In the following table you will find 9 point defects in crystals that contain aluminium together with their change in volume per atom and distance to the site's neighbours. All of these numbers were calculated with rigid-ion Morse in LAMMPS 22 Jul 2025.

| crystal | crystal structure | defect | change in volume (%) | mean distance to neighbours (Å) |
|---|---|---|---|---|
| Al2Co3GeO8 | Imm2 | Ni-doped, cell of 28 atoms | -0.2 | 2.0545 |
| Al2CoO4 | spinel | Zn-doped, cell of 28 atoms | -0.1 | 1.9293 |
| Al2NiO4 | spinel | Zn-doped, cell of 28 atoms | -0.1 | 1.9294 |
| AlCuO2 | R-3m | Li-doped, cell of 28 atoms | 0.1 | 1.8599 |
| ZnAl2O4 | spinel | Mg-doped, cell of 28 atoms | 0.2 | 1.9414 |
| Al2O3 | R-3c | Cr-doped, cell of 40 atoms | 1.1 | 1.9791 |
| Al2SiO5 | P-1 | Ge-doped, cell of 32 atoms | 1.6 | 1.7003 |
| CaAl2O4 | P2_1/m | Sr-doped, cell of 28 atoms | 2.1 | 2.5061 |
| BaAl2Si2O8 | P-3 | Sn-doped, cell of 39 atoms | 3.1 | 1.8882 |

The change in volume per atom and the distance to the site's neighbours do not appear to be related in any clear way here. Of all the crystals here, Sr-doped CaAl2O4 has the largest distance to the site's neighbours (2.5061 Å), while Ge-doped Al2SiO5 has the smallest (1.7003 Å).